For this exercise we calculated the Young's modulus, elastic constant C12 and density of 9 crystals of two elements with PBEsol, using VASP 6.6.1, and collected the results in the table.

| crystal | Young's modulus (GPa) | C12 (GPa) | density (g/cm³) |
|---|---|---|---|
| ThCo2 (cubic Laves) | 115.13 | 142.3 | 12.9 |
| ThC (rock salt) | 193.75 | 93.3 | 10.9 |
| MnCo3 (Cu3Au type) | 381.65 | 114.7 | 9.5 |
| In2Cu (CdI2 type) | 45.48 | 52.4 | 8.1 |
| CuBr (rock salt) | 43.84 | 54.8 | 6.5 |
| V2C (P-3m1) | 248.18 | 139.4 | 6.0 |
| BaSi2 (P4_332) | 87.91 | 42.5 | 4.3 |
| AlCl3 (R-3c) | 81.02 | 9.1 | 2.8 |
| Li3Ga (Fm-3m) | 44.46 | 23.9 | 2.4 |

- The elastic constant C12 ranges from 9.1 GPa for AlCl3 to 142.3 GPa for ThCo2.
- Compare the density with the elastic constant C12: where one is higher, the other is usually higher too.
- ThC and V2C go against this. The density is higher for ThC (10.9 g/cm³) than for V2C (6.0 g/cm³), whereas the elastic constant C12 of ThC, 93.3 GPa, is lower than that of V2C, 139.4 GPa.